Each row is one of 13 sheets that contain tellurium, and the columns give its layer spacing and mean nearest-neighbour distance as calculated with PBE+D3(BJ) using VASP.

```
crystal	form	layer spacing (Å)	mean nearest-neighbour distance (Å)
MoTeS	parallel, Te over Mo	6.494	2.5177
InSb3Te6	2 layers	9.944	2.9908
VTe2	turned 180°, Te over a deeper Te	6.648	2.6800
GeSnSb4Te8	2 layers	13.801	2.9749
NbSbTe4	2 layers	7.270	2.8802
InSbTe3	3 layers	9.815	2.9805
W3TeS5	2 layers	6.392	2.4395
InSb3Te4Se2	2 layers	9.712	2.9160
Ga2TeSe	parallel, Te over Se	8.853	2.5133
In2Sb2Te3Se3	2 layers	9.492	2.8258
HfTe3	3 layers	9.818	2.8887
ZrVTe2Se2	2 layers	6.290	2.6226
NbTeSe	parallel, Se over a hollow	6.523	2.6619
```

Among these crystals, ZrVTe2Se2 has the smallest layer spacing (6.290 Å) and GeSnSb4Te8 the largest (13.801 Å). Crystals with a larger mean nearest-neighbour distance mostly have a larger layer spacing as well. Ga2TeSe and NbTeSe break the rule: NbTeSe has a larger mean nearest-neighbour distance (2.6619 Å against 2.5133 Å) and still a smaller layer spacing (6.523 Å against 8.853 Å). Mean layer spacing: 10.006 Å for the 6 crystals that contain antimony, 7.288 Å for all others.